The following table gives calculated band gap and electron affinity for 14 films with (001) faces. The calculations used PBE and were carried out with Quantum ESPRESSO. The crystal structures were relaxed beforehand with PBEsol.

| crystal | crystal structure | film | band gap (eV) | electron affinity (eV) |
|---|---|---|---|---|
| NaCl(001) | rock salt | 5.6 Å | 5.11 | 1.719 |
| Sn3S2O4(001) | – | 8 Å, S at the surface | 0.86 | 5.714 |
| GeO2(001) | rutile | 7.2 Å | 0.63 | 6.358 |
| CaO(001) | rock salt | 14.3 Å | 2.95 | 1.107 |
| ZrO2(001) | rutile | 4.8 Å | 2.56 | 2.097 |
| PdTe2(001) | Pa-3 | 6.6 Å | 0.21 | 4.630 |
| Sr4H7Br(001) | – | 14 Å, Br at the surface | 3.28 | 2.625 |
| SiO2(001) | rutile | 5.4 Å | 4.27 | 3.662 |
| TaNO(001) | P2_1/c | 10.2 Å | 1.85 | 5.052 |
| Sr4H7Cl(001) | – | 14 Å, Cl at the surface | 3.27 | 2.333 |
| BaH2(001) | Pnma | 11.6 Å | 2.58 | 1.092 |
| LiCl(001) | rock salt | 15.4 Å | 5.94 | 1.111 |
| SnSO(001) | P2_13 | 11.5 Å | 1.06 | 5.172 |
| MgZnO2(001) | – | 8 Å, Zn at the surface | 1.42 | 3.509 |

The electron affinity and the band gap broadly move in opposite directions: where the electron affinity is larger, the band gap is usually smaller. The tendency does not hold for SiO2(001) and ZrO2(001). Although the electron affinity of SiO2(001) is larger (3.662 eV compared with 2.097 eV), its band gap, 4.27 eV, is larger than that of ZrO2(001), 2.56 eV. A similar electron affinity does not imply a similar band gap: CaO(001) (1.107 eV, 2.95 eV) and LiCl(001) (1.111 eV, 5.94 eV) are an example.